Listed below are 13 crystals of four elements with their maximum zone-centre phonon frequency without LO shift and formation energy, as computed with PET-OMat-S in UPET 0.3.1. The mean atomic mass is not a result of the calculations. It follows from the chemical formula.

<table>
<tr><th>crystal</th><th>max. phonon at Γ, no LO shift (cm⁻¹)</th><th>mean atomic mass (u)</th><th>formation energy (eV/atom)</th></tr>
<tr><td>MnTl2CoI6 (P-3m1)</td><td>149.6</td><td>128.4</td><td>-0.4845</td></tr>
<tr><td>Hf2Sn2PI (P4mm)</td><td>233.9</td><td>125.4</td><td>-0.2765</td></tr>
<tr><td>MgCdHg3Te5 (Imm2)</td><td>249.8</td><td>137.6</td><td>-0.3577</td></tr>
<tr><td>CoNi4Pd2Pt (P4mm)</td><td>256.4</td><td>87.7</td><td>-0.0004</td></tr>
<tr><td>In4SbAsP2 (Cm)</td><td>288.4</td><td>89.7</td><td>-0.1682</td></tr>
<tr><td>NiPtRuSi6 (P3m1)</td><td>358.9</td><td>58.2</td><td>-0.3762</td></tr>
<tr><td>Ti2Al2Cu3Ag (Pm)</td><td>361.0</td><td>56.0</td><td>-0.1468</td></tr>
<tr><td>Al2InSb2N (I-4m2)</td><td>368.1</td><td>71.1</td><td>-0.0499</td></tr>
<tr><td>HfTi2CrN4 (P2/m)</td><td>613.4</td><td>47.8</td><td>-1.4218</td></tr>
<tr><td>TiNbSiC (R3m)</td><td>632.1</td><td>45.2</td><td>-0.5898</td></tr>
<tr><td>Na2TaNbN4 (C2/m)</td><td>665.4</td><td>47.0</td><td>-0.8676</td></tr>
<tr><td>Ti3V2C2N3 (R3m)</td><td>672.5</td><td>31.2</td><td>-1.2021</td></tr>
<tr><td>YScAl2N4 (P4/mmm)</td><td>736.3</td><td>30.5</td><td>-1.2327</td></tr>
</table>

A higher maximum zone-centre phonon frequency without LO shift tends to accompany a lower mean atomic mass, though not in every case. MgCdHg3Te5 and MnTl2CoI6 are one exception. MgCdHg3Te5 has the higher maximum zone-centre phonon frequency without LO shift of the two, 249.8 cm⁻¹ compared with 149.6 cm⁻¹, while its mean atomic mass, 137.6 u, is higher than that of MnTl2CoI6, 128.4 u. YScAl2N4 has the highest maximum zone-centre phonon frequency without LO shift in the table, 736.3 cm⁻¹. The lowest value, 149.6 cm⁻¹, belongs to MnTl2CoI6.